Here we look at 15 crystals that contain silicon. Their density, mean nearest-neighbour distance and formation energy were calculated with LDA in VASP and are given in the table.

```
crystal       structure  density (g/cm³)  mean nearest-neighbour distance (Å)  formation energy (eV/atom)
W2MoSi3Ge3           C2             10.2                                2.585                     -0.2064
Ru5Si3             Pbam              9.7                                2.411                     -0.4745
Ru4SiGe          P4/mmm              9.5                                2.406                      0.1040
ZrHfCo4Si3Ge       Amm2              8.4                                2.329                     -0.8120
ZnAu2SiSe4          I-4              7.3                                2.385                     -0.2112
FeSi              P2_13              6.6                                2.249                     -0.7118
FeSi          NiAs type              6.5                                2.319                     -0.5296
HfTiSi4            C2/m              6.4                                2.492                     -0.6562
HfTi3Si4             Pm              6.1                                2.474                     -0.8588
HfSiN2O              Cc              5.6                                1.717                     -2.1553
Co3RuSi8           Cmmm              5.4                                2.294                     -0.5268
SiGeSn2              Pm              5.2                                2.520                      0.1056
SiGe               Imm2              4.0                                2.380                      0.0184
SiO2                 Cc              2.2                                1.608                     -3.1369
Si3GeO8            P3m1              2.2                                1.610                     -2.7819
```

- The largest mean nearest-neighbour distance belongs to W2MoSi3Ge3 (2.585 Å). The smallest mean nearest-neighbour distance belongs to SiO2 (1.608 Å).
- As a rule of thumb for this table, the mean nearest-neighbour distance is larger in crystals whose formation energy is higher.
- Co3RuSi8 and HfTi3Si4 go against this. Although Co3RuSi8 has the higher formation energy of the two, -0.5268 eV/atom against -0.8588 eV/atom, its mean nearest-neighbour distance is smaller, 2.294 Å against 2.474 Å.